**Point defects in crystals that contain potassium: maximum gap near the Fermi level, defect formation energy and maximum shift of a host atom**

Listed below are 9 point defects in crystals that contain potassium with their maximum gap near the Fermi level, defect formation energy and maximum shift of a host atom, as obtained from r2SCAN calculations in the unnamed plane-wave code.

| crystal | crystal structure | defect | max. gap near the Fermi level (eV) | defect formation energy (eV) | max. shift of a host atom (Å) |
|---|---|---|---|---|---|
| K2Ga3 | I4/mmm | K vacancy (16-fold site), cell of 29 atoms | 0.5 | 0.72 | 0.54 |
| K2Ge2Pb2O7 | P-3 | O vacancy (4-fold site), cell of 25 atoms | 2.3 | 3.58 | 0.47 |
| KBiS2 | R-3m | Bi vacancy, cell of 27 atoms | 2.0 | 4.84 | 0.22 |
| KPd2O3 | R-3m | K vacancy, cell of 23 atoms | 0.8 | 3.11 | 0.07 |
| K2O | antifluorite | Cu interstitial, cell of 49 atoms | 1.3 | 2.80 | 1.43 |
| CsKTl2O2 | P-1 | Cs interstitial, cell of 37 atoms | 1.6 | 1.63 | 2.86 |
| KCrO2 | C2/m | H interstitial, cell of 33 atoms | 1.4 | 2.27 | 0.44 |
| KTaO3 | cubic perovskite | K vacancy, cell of 39 atoms | 2.7 | 4.93 | 0.03 |
| KAuS | Cmcm | Au interstitial, cell of 25 atoms | 1.4 | 2.50 | 0.60 |

A tendency is seen for the maximum shift of a host atom to be smaller where the defect formation energy is higher. One deviation is found for the Cu interstitial in K2O and the K vacancy in K2Ga3. The defect formation energy is 2.80 eV for the Cu interstitial in K2O and 0.72 eV for the K vacancy in K2Ga3, while the maximum shift of a host atom is 1.43 Å and 0.54 Å, so the maximum shift of a host atom of the Cu interstitial in K2O is larger despite its higher defect formation energy. Defects are modelled as neutral. The atoms added or removed are exchanged with the pure elements in the energies given.